In this example, 14 point defects in crystals that contain germanium are compared. Their distance to the site's neighbours, change in volume per atom and maximum gap near the Fermi level were calculated with r2SCAN, using VASP 6.6.1.

```
crystal     crystal structure                      defect  mean distance to neighbours (Å)  change in volume (%)  max. gap near the Fermi level (eV)
SiGe3O8                  P2/m                    12.5% Cl                             2.56                27.890                                 0.5
SiGe4SnN8                  Pm                     12.5% S                             2.37                11.435                                 1.2
ZnGeO3                    R3c                    12.5% Bi                             2.24                 4.696                                 1.6
Zn4GeSnO8               F-43m  Cd-doped, cell of 28 atoms                             2.25                 2.603                                 1.4
GeO2                 P4_2/mnm  Ta-doped, cell of 48 atoms                             1.98                 2.582                                 2.3
SiGe3                    C2/m  In-doped, cell of 32 atoms                             2.56                 1.908                                 0.4
Si7Ge                      Cm                    3.57% Mg                             2.56                 1.819                                 0.6
Si2Ge3SnN8                 Pm                     12.5% C                             1.96                 1.810                                 1.2
Ge2TeSe                  P3m1  Bi-doped, cell of 36 atoms                             3.09                 1.280                                 0.5
RuGeS                  Pmn2_1                    12.5% Mn                             2.43                 0.698                                 0.3
CdGeP2                  I-42d  Mg-doped, cell of 32 atoms                             2.53                −0.292                                 1.4
Si4Ge3                     Cm                     6.25% P                             2.39                −0.473                                 0.7
Li2GeO3                Cmc2_1  Si-doped, cell of 36 atoms                             1.65                −1.262                                 4.5
ThGeO4               I4_1/amd  Ta-doped, cell of 36 atoms                             2.24                −3.129                                 3.4
```

A clear link between maximum gap near the Fermi level and change in volume per atom is not apparent in this set of crystals. The change in volume per atom ranges from −3.129 % for Ta-doped ThGeO4 to 27.890 % for SiGe3O8 with 12.5% Cl.